Ionisation energy, surface energy and minimum direct gap in films that contain lithium

The table lists ionisation energy, surface energy and minimum direct gap for 9 films that contain lithium. All values were calculated with PBEsol in Quantum ESPRESSO.

\begin{tabular}{lrrrrr}
\hline
crystal & crystal structure & film & ionisation energy (eV) & surface energy (J/m²) & minimum direct gap (eV) \\
\hline
NaLiAsPN4(100) & I-4 & 4.9 Å & 4.4 & 1.36 & 2.509 \\
Ba2LiReO6(110) & Fm-3m & 8.6 Å & 5.7 & 0.65 & 1.665 \\
Li4HN(001) & I4\_1/a & 7.4 Å & 2.5 & 0.87 & 1.229 \\
RbLiF2(001) & C2/c & 3.9 Å & 6.1 & 0.40 & 5.101 \\
BaLiGaP2(100) & I-4m2 & 4.0 Å & 3.6 & 0.63 & 0.898 \\
Li2TiO3(010) & C2/c & 4.3 Å & 6.1 & 2.33 & 2.280 \\
Li2PdO2(010) & Immm & 3.8 Å & 3.8 & 0.69 & 1.605 \\
LiInO2(11-20) & R-3m & 9.5 Å & 5.5 & 1.43 & 1.653 \\
Li2O(311) & antifluorite & 9.7 Å & 4.2 & 1.57 & 2.869 \\
\hline
\end{tabular}

RbLiF2(001) has the largest minimum direct gap in the table, at 5.101 eV. BaLiGaP2(100) has the smallest minimum direct gap, at 0.898 eV. Minimum direct gap and ionisation energy tend to move together. Where the minimum direct gap is larger, the ionisation energy is mostly higher. Not every crystal fits. Li2O(311) has a larger minimum direct gap than Ba2LiReO6(110) (2.869 eV against 1.665 eV), but a lower ionisation energy (4.2 eV against 5.7 eV).